### Computed Fermi velocity and density of states near the Fermi level of selected crystals of three elements

The table lists the Fermi velocity and density of states near the Fermi level of 10 crystals of three elements, as calculated at the PBEsol level with CP2K. All structures had been relaxed previously, using r2SCAN.

```
crystal           mean Fermi velocity (×10⁵ m/s)  DOS within 0.2 eV of the Fermi level (states/eV per atom)
ZrCuN2 (P3m1)                                2.4                                                       0.94
AlCuRh2 (P4/mmm)                             2.8                                                       1.00
TaW2C (R-3m)                                 3.9                                                       0.61
Hf2PC (R3m)                                  4.0                                                       0.48
W2SiC (R-3m)                                 5.1                                                       0.55
ZrTiN2 (R-3m)                                6.8                                                       0.39
ZrTiN2 (P4/mmm)                              7.4                                                       0.41
HfTiN2 (P4/mmm)                              7.5                                                       0.40
Ta2SiGe (Pmmm)                               7.7                                                       0.42
Ta2CN (P4/mmm)                               9.7                                                       0.37
```

Of all entries, AlCuRh2 has the highest density of states near the Fermi level and Ta2CN the lowest, with 1.00 states/eV per atom and 0.37 states/eV per atom respectively. A higher Fermi velocity is, in most cases, accompanied by a lower density of states near the Fermi level. Ta2SiGe goes against this: its Fermi velocity is higher than that of ZrTiN2 (R-3m) (7.7 ×10⁵ m/s against 6.8 ×10⁵ m/s), yet its density of states near the Fermi level is higher (0.42 states/eV per atom against 0.39 states/eV per atom). The mean density of states near the Fermi level is 0.40 states/eV per atom for the 3 crystals that contain titanium and 0.62 states/eV per atom for those that do not.